For 7 crystals of four elements, the table gives the volume per atom and density of states near the Fermi level as calculated with r2SCAN. The calculations were run in VASP 6.6.1.

```
crystal               volume per atom (Å³)  DOS within 0.2 eV of the Fermi level (states/eV per atom)
Zr3HfC3N (R3m)                        12.7                                                       0.16
InCu3PdBi (P-6m2)                     17.1                                                       0.32
CoNiSiGe (Pmn2_1)                     12.4                                                       0.32
Nb2VSi5Ge (I4mm)                      14.3                                                       0.32
GaInSbAs (P4mm)                       26.0                                                       0.34
In5Ni2Ag2Bi (P3m1)                    21.2                                                       0.46
TiBeTeC (I2_12_12_1)                  18.1                                                       0.53
```

Across most of the table, the crystals with a larger volume per atom are also the ones with a higher density of states near the Fermi level. TiBeTeC and GaInSbAs are one counterexample. The volume per atom of GaInSbAs (26.0 Å³) is larger than that of TiBeTeC (18.1 Å³), but the density of states near the Fermi level of GaInSbAs (0.34 states/eV per atom) is lower than that of TiBeTeC (0.53 states/eV per atom).